## Results for crystals of space group P3m1: minimum direct gap and mean nearest-neighbour distance

The table below lists the minimum direct gap and mean nearest-neighbour distance of 13 crystals of space group P3m1, as calculated with rev-vdW-DF2 in CP2K.

| crystal | minimum direct gap (eV) | mean nearest-neighbour distance (Å) |
|---|---|---|
| PbI2 | 2.236 | 3.30 |
| Al5GaAs3P3 | 1.308 | 2.42 |
| Cd5PbSe3S3 | 0.791 | 2.63 |
| Zr2Se3S | 0.851 | 2.65 |
| ZrHfSnSe6 | 0.918 | 2.71 |
| HfSnS4 | 1.693 | 2.58 |
| AlGaInP3 | 0.897 | 2.41 |
| SiGe2 | 0.494 | 2.44 |
| Cd2Pb2SeS3 | 1.538 | 2.69 |
| AlGa2P3 | 1.652 | 2.38 |
| Al4Se3S | 1.963 | 2.44 |
| Al5InN6 | 1.381 | 1.92 |
| Ag2PbAsI | 0.752 | 2.79 |

The values for minimum direct gap and mean nearest-neighbour distance appear unrelated in this table.